Point defects in crystals that contain strontium compared by change in volume per atom, maximum atomic spin moment, gap between filled and empty levels and distance to the site's neighbours

None of the values below were measured. The change in volume per atom, maximum atomic spin moment, gap between filled and empty levels and distance to the site's neighbours of these 10 point defects in crystals that contain strontium were calculated with r2SCAN in VASP.

```
crystal,crystal structure,defect,change in volume (%),max. spin moment of an atom (μB),gap between filled and empty levels (eV),mean distance to neighbours (Å)
SrLaAlO4,I4mm,"Pb-doped, cell of 35 atoms",6.530,0.3,0.528,2.2219
SrMg2N2,P4mm,"Si-doped, cell of 40 atoms",3.642,0.2,0.479,2.7170
SrSnB2O6,R-3,"Bi-doped, cell of 40 atoms",2.625,0.2,0.391,2.2240
Sr2SeS,P4/mmm,"Sb-doped, cell of 32 atoms",1.756,0.3,0.000,3.1921
Sr2MnO4,I4/mmm,"Ga-doped, cell of 28 atoms",1.431,2.7,0.000,1.9698
SrClF,P4/nmm,"S-doped, cell of 24 atoms",0.798,0.5,1.255,3.2801
SrWO4,I4_1/a,6.25% N,0.784,0.5,1.201,1.8587
BaSrTi2O6,P4mm,8.33% N,0.561,0.5,0.000,1.9569
SrTiO3,cubic perovskite,"In-doped, cell of 40 atoms",-0.162,0.5,0.339,2.7719
Sr2NiWO6,I4/m,"Fe-doped, cell of 40 atoms",-0.234,2.0,0.454,2.0236
```

As for gap between filled and empty levels and maximum atomic spin moment, the table gives no sign that one tracks the other.